Listed below are 11 crystals that contain aluminium with their mean nearest-neighbour distance, c-axis Drude plasma energy and density. All values were calculated with PBEsol, using the unnamed plane-wave code.

```
crystal            mean nearest-neighbour distance (Å)  c-axis Drude plasma energy (eV)  density (g/cm³)
AlNiCu (I4mm)                                   2.4541                            6.859            7.061
Al3Co2Ru (P4/mmm)                               2.4832                            3.651            6.942
Al4CuIr (I422)                                  2.5444                            4.876            6.713
AlCuRh2 (P4/mmm)                                2.5525                            5.123            9.610
AlCu2Ru (P-3m1)                                 2.5755                            4.793            8.312
Al2PtRu (P4/mmm)                                2.6016                            5.056           10.744
LiAlGe (I4_1md)                                 2.6218                            3.368            2.900
AlIr2W (P4/mmm)                                 2.6251                            5.841           17.605
TiTaAlW (P4mm)                                  2.7394                            2.884           11.309
NbAl (I4_1/amd)                                 2.7649                            5.333            6.030
TiTaAl2 (P4/mmm)                                2.8068                            5.356            7.300
```

The density and the c-axis Drude plasma energy show no obvious connection here. Of the crystals listed, AlNiCu has the highest c-axis Drude plasma energy (6.859 eV). The lowest belongs to TiTaAlW (2.884 eV).